### Films that contain arsenic, calculated work function, mean nearest-neighbour distance and density of states near the Fermi level

Below are the work function, mean nearest-neighbour distance and density of states near the Fermi level of 9 films that contain arsenic, as calculated using PBEsol in GPAW.

```
crystal,crystal structure,film,work function (eV),mean nearest-neighbour distance (Å),DOS within 0.2 eV of the Fermi level (states/eV per atom)
Ba2AuPtAs2(11-20),P-6m2,4.4 Å,3.3,2.675,0.4
Ga3Bi2As(010),Imm2,13.0 Å,4.2,2.559,0.0
MoAs2(100),C2/m,4.0 Å,4.5,2.529,0.7
PtAs2(001),C2/m,5.5 Å,4.6,2.476,0.3
CdSnAs2(11-20),R-3m,7.9 Å,4.7,2.706,0.4
Ta3As2P(010),Imm2,10.2 Å,4.8,2.519,0.5
MnAs(100),Pnma,10.8 Å,4.8,2.389,0.6
SbAs(0001),–,"7 Å, As at the surface",5.0,2.802,0.2
AlAs(11-20),–,"9 Å, As at the surface",5.1,2.539,0.2
```

The work function ranges from 3.3 eV for Ba2AuPtAs2(11-20) to 5.1 eV for AlAs(11-20). The density of states near the Fermi level and the work function do not appear to be related in any consistent way here.